**Table of bulk modulus, elastic constant C11 and Young's modulus for crystals that contain tungsten**

This table covers 8 crystals that contain tungsten. For each crystal it gives the bulk modulus, elastic constant C11 and Young's modulus. The values come from calculations with r2SCAN+D3(BJ), run in the unnamed plane-wave code.

```
crystal,bulk modulus (GPa),C11 (GPa),Young's modulus (GPa)
LiWO3 (R-3c),166,298.6,252.0
WMoS4 (P-6m2),61,245.9,104.5
W4TeS7 (P3m1),60,243.1,105.5
WMoSe2S2 (P-6m2),57,220.3,98.9
WSe2 (P6_3/mmc),53,204.3,94.8
WMoSe4 (P-6m2),53,195.3,91.3
WTeSe (P-6m2),48,172.2,87.8
WMoTe2Se2 (P-6m2),47,164.4,85.2
```

Where the bulk modulus is higher, the elastic constant C11 is usually higher too.